For 10 crystals of space group I4/mmm, the table gives basal-plane product of resistivity and mean free path and mean nearest-neighbour distance. Everything in it was computed with PBE in VASP.

| crystal | basal-plane product of resistivity and mean free path (×10⁻¹⁶ Ω m²) | mean nearest-neighbour distance (Å) |
|---|---|---|
| Co2Pd | 6.05 | 2.495 |
| Al2CoNi2 | 10.53 | 2.451 |
| NbAl3 | 79.81 | 2.724 |
| Pt2Si | 17.65 | 2.490 |
| LuPd2 | 14.13 | 2.902 |
| YCo2Si2 | 16.27 | 2.421 |
| LaRu2Ge2 | 26.25 | 2.634 |
| LaOs2Si2 | 20.56 | 2.586 |
| Al3Ni | 7.17 | 2.713 |
| LaNi2P2 | 17.36 | 2.470 |

As far as this table goes, the basal-plane product of resistivity and mean free path doesn't follow the mean nearest-neighbour distance in any consistent way. Compare NbAl3 (mean nearest-neighbour distance 2.724 Å, basal-plane product of resistivity and mean free path 79.81 ×10⁻¹⁶ Ω m²) with Al3Ni (mean nearest-neighbour distance 2.713 Å, basal-plane product of resistivity and mean free path 7.17 ×10⁻¹⁶ Ω m²): close in the first, clearly apart in the second.